**Maximum zone-centre phonon frequency without LO shift, density and mean nearest-neighbour distance of crystals that contain bismuth**

Below are the maximum zone-centre phonon frequency without LO shift, density and mean nearest-neighbour distance of 11 crystals that contain bismuth. Each value was computed with GFN1-xTB in tblite.

```
crystal      structure  max. phonon at Γ, no LO shift (cm⁻¹)  density (g/cm³)  mean nearest-neighbour distance (Å)
B4BiP3            Amm2                                 780.5              5.2                                 2.02
Al8BiAs7          Pmm2                                 359.2              4.2                                 2.46
GaIn5BiP5         Pmm2                                 342.8              5.0                                 2.59
Al4BiAs3          P3m1                                 329.1              4.5                                 2.50
Al3Ga4BiAs6      I-4m2                                 326.4              4.8                                 2.52
Al3GaBiAs3         R3m                                 321.7              4.7                                 2.52
Al4GaBiAs4         R3m                                 319.8              4.6                                 2.49
Al3Ga2BiAs4        R3m                                 318.1              4.8                                 2.51
Al2Ga3BiAs4        R3m                                 314.0              5.0                                 2.53
Ga2In2BiAs3       P3m1                                 230.1              5.9                                 2.61
InBi3Te3           R3m                                 162.5              8.8                                 2.99
```

As a rule, a higher maximum zone-centre phonon frequency without LO shift goes with a smaller mean nearest-neighbour distance, though not in every case. GaIn5BiP5 and Al4GaBiAs4 run against this tendency. Although the maximum zone-centre phonon frequency without LO shift of GaIn5BiP5 is higher, 342.8 cm⁻¹ as against 319.8 cm⁻¹, its mean nearest-neighbour distance (2.59 Å) is larger than that of Al4GaBiAs4 (2.49 Å). The maximum zone-centre phonon frequency without LO shift ranges from 162.5 cm⁻¹ for InBi3Te3 to 780.5 cm⁻¹ for B4BiP3.